# Lattice parameter a, elastic constant C12, shear modulus and elastic constant C11 of crystals of the CdI2 type

For 8 crystals of the CdI2 type, we calculated the lattice parameter a, elastic constant C12, shear modulus and elastic constant C11. The calculations used LDA and were carried out in SIESTA 5.4.2.

| crystal | a (Å) | C12 (GPa) | shear modulus (GPa) | C11 (GPa) |
|---|---|---|---|---|
| MgI2 | 4.106 | 15.18 | 11.80 | 53.03 |
| WS2 | 3.172 | 16.10 | 46.32 | 219.75 |
| MgBr2 | 3.787 | 18.13 | 14.13 | 65.11 |
| HfTe2 | 3.861 | 18.83 | 27.64 | 88.09 |
| MgCl2 | 3.582 | 20.14 | 15.34 | 77.37 |
| NaGe2 | 3.995 | 29.71 | 18.16 | 101.52 |
| PtSe2 | 3.751 | 72.41 | 40.41 | 190.91 |
| PtS2 | 3.562 | 81.76 | 62.41 | 264.38 |

At the top of the lattice parameter a scale sits MgI2, with 4.106 Å. At the bottom sits WS2, with 3.172 Å. There is a clear tendency here. The shear modulus is usually lower when the lattice parameter a is larger. HfTe2 and MgCl2 break the pattern. The lattice parameter a of HfTe2, 3.861 Å, is larger than the 3.582 Å of MgCl2. Even so, its shear modulus is higher: 27.64 GPa against 15.34 GPa. In MgCl2 3.582 Å, MgBr2 3.787 Å, MgI2 4.106 Å, a single element moves down its group. The lattice parameter a climbs steadily along the way. MgCl2 and PtS2 have nearly the same lattice parameter a, 3.582 Å and 3.562 Å. Their shear modulus differs clearly, 15.34 GPa against 62.41 GPa.